The following table contains minimum direct gaps for 10 crystals that contain thallium. The values were calculated with VASP at the r2SCAN+rVV10 level. Mean atomic masses are obtained from the formulas alone and were not calculated.

| crystal | mean atomic mass (u) | minimum direct gap (eV) |
|---|---|---|
| Tl2O (R-3m) | 141.59 | 0.89 |
| TlF (rock salt) | 111.69 | 2.21 |
| TlI (CsCl type) | 165.64 | 2.36 |
| TlI (Cmcm) | 165.64 | 2.42 |
| TaTl3Se4 (I-43m) | 138.75 | 2.43 |
| TaTl3S4 (I-43m) | 115.29 | 2.83 |
| TaTl3O4 (I-43m) | 107.26 | 3.11 |
| TlAgGeF6 (F-43m) | 55.43 | 3.46 |
| TlCdCl3 (cubic perovskite) | 84.63 | 3.52 |
| LiTlGeF6 (F-43m) | 44.22 | 5.17 |

The largest minimum direct gap in the table is found for LiTlGeF6 (5.17 eV), the smallest for Tl2O (0.89 eV). Where the minimum direct gap is larger, the mean atomic mass is, as a rule, lower. Against this trend, the mean atomic mass of TlI (Cmcm) (165.64 u) is higher than that of TlF (111.69 u), even though the minimum direct gap of TlI (Cmcm) (2.42 eV) is larger than that of TlF (2.21 eV). A steady fall of the minimum direct gap is observed down the group in the series TaTl3O4 3.11 eV, TaTl3S4 2.83 eV, TaTl3Se4 2.43 eV, in which only one element is changed.